## Results for crystals of space group Imm2: mean nearest-neighbour distance and transverse speed of sound

Values of mean nearest-neighbour distance and transverse speed of sound were calculated for 10 crystals of space group Imm2 using PBEsol in VASP 6.6.1 and are tabulated here.

```
crystal      mean nearest-neighbour distance (Å)  transverse speed of sound (km/s)
Cd2Hg3Te4Se                                2.754                              1.40
Al2GaBi3                                   2.743                              1.82
GaIn2Sb3                                   2.708                              2.01
In3SbP2                                    2.589                              2.30
In2Se3                                     2.567                              1.57
Al3SbAsP                                   2.468                              3.20
Zn5TeSeS3                                  2.387                              2.46
BaSc2TiO6                                  1.981                              3.54
MgSiO3                                     1.815                              4.94
SiC3                                       1.624                              8.89
```

The transverse speed of sound ranges from 1.40 km/s for Cd2Hg3Te4Se to 8.89 km/s for SiC3. In general, a higher transverse speed of sound goes with a smaller mean nearest-neighbour distance in this table. Compare GaIn2Sb3 and In2Se3: the transverse speed of sound is 2.01 km/s for GaIn2Sb3 and 1.57 km/s for In2Se3, so GaIn2Sb3 has the higher transverse speed of sound. Its mean nearest-neighbour distance is nevertheless larger, at 2.708 Å against 2.567 Å. Splitting the table, the 3 crystals that contain selenium give a mean transverse speed of sound of 1.81 km/s and the others a mean of 3.81 km/s.